In this exercise we work with 11 point defects in crystals that contain oxygen, whose gap between filled and empty levels and maximum atomic spin moment were computed at the HSE06 level in VASP. Before these calculations, all structures were relaxed with a different method, PBEsol.

```
crystal    crystal structure                                      defect  gap between filled and empty levels (eV)  max. spin moment of an atom (μB)
MgZnO2                  P3m1                  Cu-doped, cell of 32 atoms                                       0.0                               0.6
HfO2                P4_2/nmc                  Gd-doped, cell of 24 atoms                                       0.0                               6.8
LiO                    P-62m                  Cl-doped, cell of 36 atoms                                       0.0                               0.1
Ca3SiO5                  R3m                  As-doped, cell of 27 atoms                                       0.0                               0.4
BaTiO3                    Pm  O vacancy (next to 2 Ti), cell of 29 atoms                                       0.0                               0.3
Li2AlFeO4             Pmn2_1                Li vacancy, cell of 31 atoms                                       0.3                               4.1
WO3                   P2_1/c                                     8.33% N                                       0.7                               0.6
CsCuO                   Cmcm                                     12.5% F                                       1.2                               0.2
SiO2                  P6_322                                      25% Sb                                       1.3                               0.2
Al3GaO6                   R3                  Ti-doped, cell of 40 atoms                                       3.2                               0.9
LaAlO3                  R-3c                   V-doped, cell of 40 atoms                                       4.2                               1.9
```

If the crystals are sorted by maximum atomic spin moment, the gap between filled and empty levels column does not follow in any clear way. Splitting the table helps. For the 3 crystals that contain aluminium, the mean gap between filled and empty levels is 2.6 eV, and for the remaining ones it is 0.4 eV.